The table lists the density of states near the Fermi level, distance to the site's neighbours, change in volume per atom and substitution energy of 10 boron-doped crystals that contain nitrogen. All values were calculated with PBE in VASP 6.6.1.

| crystal | crystal structure | defect | DOS within 0.4 eV of the Fermi level (states/eV per atom) | mean distance to neighbours (Å) | change in volume (%) | substitution energy (eV) |
|---|---|---|---|---|---|---|
| CaN2 | I4/mmm | B-doped, cell of 24 atoms | 0.5 | 1.303 | 2.43 | -0.11 |
| Zr2AlN | P6_3/mmc | B-doped, cell of 32 atoms | 0.4 | 2.319 | 1.41 | 2.25 |
| ScZr3N4 | Pm-3m | B-doped, cell of 32 atoms | 0.3 | 2.305 | 1.30 | 2.77 |
| Zr6CN3 | R3 | B-doped, cell of 30 atoms | 0.6 | 2.377 | 1.29 | 2.73 |
| Hf5C2N3 | C2/m | B-doped, cell of 30 atoms | 0.2 | 2.311 | 1.27 | 2.33 |
| ZrHfCN | R3m | B-doped, cell of 28 atoms | 0.2 | 2.332 | 0.82 | 0.99 |
| Nb3AlCN3 | Pmm2 | B-doped, cell of 32 atoms | 0.3 | 2.203 | 0.81 | 0.60 |
| WMo3N4 | P-3m1 | B-doped, cell of 32 atoms | 0.4 | 2.193 | 0.65 | -0.04 |
| Zr2CN | P-3m1 | B-doped, cell of 36 atoms | 0.2 | 2.374 | 0.62 | 1.10 |
| V2CN | P4/mmm | B-doped, cell of 32 atoms | 0.7 | 2.117 | 0.49 | 0.12 |

Crystals with a higher substitution energy mostly have a larger distance to the site's neighbours as well. This is a trend, not a strict rule. B-doped ScZr3N4 and B-doped Zr2CN go against this trend. The substitution energy of B-doped ScZr3N4 is higher (2.77 eV against 1.10 eV). But its distance to the site's neighbours is smaller (2.305 Å against 2.374 Å). The mean distance to the site's neighbours is 2.341 Å for the 5 crystals that contain zirconium. It is 2.025 Å for the other crystals. The distance to the site's neighbours is largest for B-doped Zr6CN3, at 2.377 Å. It is smallest for B-doped CaN2, at 1.303 Å.